We calculated the maximum atomic spin moment and substitution energy of 7 point defects in crystals that contain molybdenum with PBE in VASP and give the results in the table.

\begin{tabular}{lrrrr}
\hline
crystal & crystal structure & defect & max. spin moment of an atom (μB) & substitution energy (eV) \\
\hline
MoN & P6\_3/mmc & Mn-doped, cell of 32 atoms & 3.04 & 0.2 \\
NiMoSi & half-Heusler & Cu-doped, cell of 24 atoms & 1.17 & 1.5 \\
CoMoGe & P-62m & Si-doped, cell of 27 atoms & 0.84 & -0.9 \\
CrMo7N8 & Cm & O-doped, cell of 32 atoms & 0.73 & -1.4 \\
Al2CoMo & P4/mmm & Rh-doped, cell of 32 atoms & 0.47 & -1.3 \\
Ca2WMoO8 & I-4 & Y-doped, cell of 24 atoms & 0.33 & -0.1 \\
V2MoO8 & – & Ti-doped, sheet, cell of 33 atoms & 0.30 & 0.6 \\
\hline
\end{tabular}

The substitution energy ranges from -1.4 eV for O-doped CrMo7N8 up to 1.5 eV for Cu-doped NiMoSi. In this table the substitution energy and the maximum atomic spin moment show no clear relation.